# Calculated band gap, formation energy and mean nearest-neighbour distance of crystals of three elements

Calculated values of band gap, formation energy and mean nearest-neighbour distance for 14 crystals of three elements follow. Method: r2SCAN. Program: VASP. The column of mean atomic mass comes from the chemical formula alone.

```json
[
  {"crystal": "TiAl2B6 (R-3m)", "band gap (eV)": 0.00, "formation energy (eV/atom)": -0.34, "mean atomic mass (u)": 19, "mean nearest-neighbour distance (Å)": 1.94},
  {"crystal": "InBAs2 (R3m)", "band gap (eV)": 0.00, "formation energy (eV/atom)": 0.16, "mean atomic mass (u)": 69, "mean nearest-neighbour distance (Å)": 2.23},
  {"crystal": "NbCo6Mo (P-6m2)", "band gap (eV)": 0.00, "formation energy (eV/atom)": 0.05, "mean atomic mass (u)": 68, "mean nearest-neighbour distance (Å)": 2.46},
  {"crystal": "MgHf4Pt (C2/m)", "band gap (eV)": 0.00, "formation energy (eV/atom)": -0.37, "mean atomic mass (u)": 156, "mean nearest-neighbour distance (Å)": 2.91},
  {"crystal": "MoPbO4 (I4_1md)", "band gap (eV)": 1.32, "formation energy (eV/atom)": -1.71, "mean atomic mass (u)": 61, "mean nearest-neighbour distance (Å)": 1.95},
  {"crystal": "BeAl2C2 (P-3m1)", "band gap (eV)": 1.35, "formation energy (eV/atom)": 0.12, "mean atomic mass (u)": 17, "mean nearest-neighbour distance (Å)": 2.02},
  {"crystal": "Ca2SO (Pmma)", "band gap (eV)": 1.44, "formation energy (eV/atom)": -2.53, "mean atomic mass (u)": 32, "mean nearest-neighbour distance (Å)": 2.56},
  {"crystal": "TaCoSi (half-Heusler)", "band gap (eV)": 1.44, "formation energy (eV/atom)": -0.62, "mean atomic mass (u)": 89, "mean nearest-neighbour distance (Å)": 2.42},
  {"crystal": "GaHO2 (R-3m)", "band gap (eV)": 1.52, "formation energy (eV/atom)": -0.78, "mean atomic mass (u)": 26, "mean nearest-neighbour distance (Å)": 1.98},
  {"crystal": "K3SbBr6 (Fm-3m)", "band gap (eV)": 3.17, "formation energy (eV/atom)": -1.50, "mean atomic mass (u)": 72, "mean nearest-neighbour distance (Å)": 3.08},
  {"crystal": "Cs2CdCl4 (I4/mmm)", "band gap (eV)": 3.81, "formation energy (eV/atom)": -1.93, "mean atomic mass (u)": 74, "mean nearest-neighbour distance (Å)": 2.87},
  {"crystal": "Cs3MnBr5 (I4/mcm)", "band gap (eV)": 3.81, "formation energy (eV/atom)": -1.92, "mean atomic mass (u)": 95, "mean nearest-neighbour distance (Å)": 3.02},
  {"crystal": "HfSi2O6 (C222)", "band gap (eV)": 5.53, "formation energy (eV/atom)": -3.21, "mean atomic mass (u)": 37, "mean nearest-neighbour distance (Å)": 1.65},
  {"crystal": "Si3CO8 (P3)", "band gap (eV)": 6.33, "formation energy (eV/atom)": -2.45, "mean atomic mass (u)": 19, "mean nearest-neighbour distance (Å)": 1.51}
]
```

Where the band gap is larger, the formation energy is usually lower. BeAl2C2 has a larger band gap than MgHf4Pt (1.35 eV against 0.00 eV). Its formation energy is nevertheless higher: 0.12 eV/atom against −0.37 eV/atom. Likewise, Cs3MnBr5 has a larger band gap than Ca2SO (3.81 eV, 1.44 eV), and still its formation energy of −1.92 eV/atom is higher than the −2.53 eV/atom found for Ca2SO. Averaged over the 3 crystals that contain silicon, the band gap is 4.43 eV. Averaged over the others, it is 1.49 eV.